Using GPAW with PBE+D3(BJ), we calculated the mean nearest-neighbour distances of 13 crystals of space group C2/m, and the results are collected in the table. Values of mean atomic mass follow from the formula alone.

\begin{tabular}{lrr}
\hline
crystal & mean atomic mass (u) & mean nearest-neighbour distance (Å) \\
\hline
As4TeSeO4 & 57 & 2.042 \\
Ti2Sn3S10 & 51 & 2.470 \\
WTeS & 114 & 2.502 \\
ScAuCl4 & 64 & 2.523 \\
ZrHf3S8 & 74 & 2.542 \\
HfTeS & 113 & 2.649 \\
InSe & 97 & 2.683 \\
TaTe2 & 145 & 2.735 \\
Bi4Te3S3 & 131 & 2.859 \\
HfTe2 & 145 & 2.869 \\
CaMg2I6 & 94 & 2.939 \\
BiI & 168 & 3.088 \\
Bi2Te3 & 160 & 3.094 \\
\hline
\end{tabular}

Sorting by mean atomic mass shows a tendency: the higher the mean atomic mass, the larger the mean nearest-neighbour distance, with some departures. For WTeS (mean atomic mass 114 u, mean nearest-neighbour distance 2.502 Å) and CaMg2I6 (mean atomic mass 94 u, mean nearest-neighbour distance 2.939 Å), the tendency fails: the higher mean atomic mass belongs to WTeS, yet its mean nearest-neighbour distance is smaller. Bi2Te3 has the largest mean nearest-neighbour distance in the table, at 3.094 Å, and As4TeSeO4 the smallest, at 2.042 Å.